## Antimony-doped crystals: change in volume per atom and distance to the site's neighbours

We calculated the change in volume per atom and distance to the site's neighbours of 9 antimony-doped crystals with PBE+D3(BJ), using the unnamed code. The results are shown in the table below.

\begin{tabular}{lrrrr}
\hline
crystal & crystal structure & defect & change in volume (\%) & mean distance to neighbours (Å) \\
\hline
NbWO4 & P-6m2 & Sb-doped, +1.5\% biaxial strain in the (0001) plane, cell of 24 atoms & 0.2 & 2.2480 \\
V2W2SeS7 & Pm & Sb-doped, cell of 24 atoms & 4.8 & 2.5551 \\
TaW3Se4S4 & P3m1 & Sb-doped, cell of 36 atoms & 2.2 & 2.7211 \\
Ga3InSe4 & P3m1 & Sb-doped, cell of 32 atoms & 0.8 & 2.8357 \\
NbWTeSe3 & P3m1 & Sb-doped, cell of 24 atoms & 0.1 & 2.8505 \\
HfSe2 & CdI2 type & Sb-doped, cell of 27 atoms & -0.5 & 2.8756 \\
SnSeS & P3m1 & Sb-doped, −1.2\% biaxial strain in the (0001) plane, cell of 27 atoms & 0.3 & 2.9185 \\
ZrGeTe4 & Cmc2\_1 & Sb-doped, cell of 36 atoms & -0.8 & 2.9296 \\
Ta3NbSeS7 & P3m1 & Sb-doped, cell of 48 atoms & -0.5 & 2.9568 \\
\hline
\end{tabular}

The change in volume per atom spans a range from -0.8 % for Sb-doped ZrGeTe4 up to 4.8 % for Sb-doped V2W2SeS7. These are the smallest and largest values in the table. Comparing any two crystals in the table, the one with the larger change in volume per atom will usually have the smaller distance to the site's neighbours. This is a general pattern rather than a rule without exceptions. One exception is given by Sb-doped TaW3Se4S4 and Sb-doped NbWO4, with values of change in volume per atom of 2.2 % and 0.2 % and values of distance to the site's neighbours of 2.7211 Å and 2.2480 Å. Here the crystal with the larger change in volume per atom, Sb-doped TaW3Se4S4, has the larger distance to the site's neighbours. We can split the table into two groups. The 4 crystals that contain tungsten have an average change in volume per atom of 1.8 %, and the other crystals average -0.1 %.